Here are 11 films with (001) faces with their density of states near the Fermi level, surface energy and work function, all calculated with r2SCAN in GPAW.

```
crystal        crystal structure    film  DOS within 0.2 eV of the Fermi level (states/eV per atom)  surface energy (J/m²)  work function (eV)
LuBi(001)              rock salt  18.4 Å                                                       0.08                   0.54                 4.0
CaAg(001)                   Cmcm   4.6 Å                                                       0.35                   0.72                 3.1
BaPtGe(001)                P2_13   6.7 Å                                                       0.52                   0.92                 2.9
Zr(001)                      fcc   6.7 Å                                                       1.90                   1.51                 3.8
MoO2(001)               P4_2/mnm   6.7 Å                                                       0.21                   1.54                 4.2
MgAl2Cu(001)                Cmcm  14.1 Å                                                       0.34                   1.54                 4.4
ZrN(001)               rock salt  11.4 Å                                                       0.34                   1.58                 2.2
TiCu2(001)                  Cmcm  10.9 Å                                                       0.62                   1.77                 4.6
Zr2Cu(001)                I4/mmm  11.0 Å                                                       1.67                   2.31                 3.9
Ta2NbSi6(001)               C222  19.7 Å                                                       0.53                   2.54                 4.2
ZrTi2N3(001)                Immm  18.4 Å                                                       0.42                   3.03                 3.2
```

I see no clear relation between the surface energy and the work function in this table.